**Volume per atom and density of elemental crystals**

The table holds calculated volume per atom and density. It covers 10 elemental crystals. The calculations used RPBE in VASP.

| crystal | structure | volume per atom (Å³) | density (g/cm³) |
|---|---|---|---|
| Zn | P6/mmm | 16.36 | 6.6 |
| Li | bcc | 20.80 | 0.6 |
| Ga | diamond | 26.62 | 4.3 |
| Mg | Pm-3m | 28.39 | 1.4 |
| In | C2/m | 28.84 | 6.6 |
| Bi | hcp | 32.51 | 10.7 |
| Y | hcp | 34.09 | 4.3 |
| La | fcc | 39.26 | 5.9 |
| Na | P6/mmm | 39.74 | 1.0 |
| Te | diamond | 48.18 | 4.4 |

There is no clear link between the volume per atom and the density in these data. Density is the mean atomic mass divided by the volume per atom. With mass in u and volume in Å³, multiply by 1.6605 to get g/cm³.